Listed below are 11 crystals of two elements together with their volume per atom, Young's modulus, Poisson's ratio and transverse speed of sound, as calculated with MACE-MPA-0 in MACE.

```
crystal     structure  volume per atom (Å³)  Young's modulus (GPa)  Poisson's ratio  transverse speed of sound (km/s)
Mg2Pb    antifluorite                 27.54                  36.80            0.312                               1.7
LaS         rock salt                 25.38                 101.61            0.292                               2.7
Nb3W           P4/mmm                 17.71                  82.24            0.433                               1.6
NiRh2           P-3m1                 13.29                 311.38            0.291                               3.3
Y2O3             Pnma                 13.18                 163.27            0.296                               3.3
Co3Pd            Cmmm                 12.22                 256.63            0.268                               3.2
TbH2         fluorite                 11.91                 144.74            0.246                               2.8
MnCo        CsCl type                 11.88                 264.56            0.254                               3.6
Co3Tc      Cu3Au type                 11.56                 285.14            0.271                               3.4
FeNi           P4/mmm                 11.38                 224.41            0.292                               3.2
WB4              Immm                  8.64                 465.32            0.205                               4.7
```

The transverse speed of sound and the volume per atom broadly run against each other: where the transverse speed of sound is higher, the volume per atom is usually smaller. A counterexample is provided by NiRh2 and TbH2. With a transverse speed of sound of 3.3 km/s, NiRh2 lies above TbH2 at 2.8 km/s, but its volume per atom, at 13.29 Å³, is larger than the 11.91 Å³ found for TbH2. Of the crystals in the table, Mg2Pb has the largest volume per atom, at 27.54 Å³, and WB4 the smallest, at 8.64 Å³.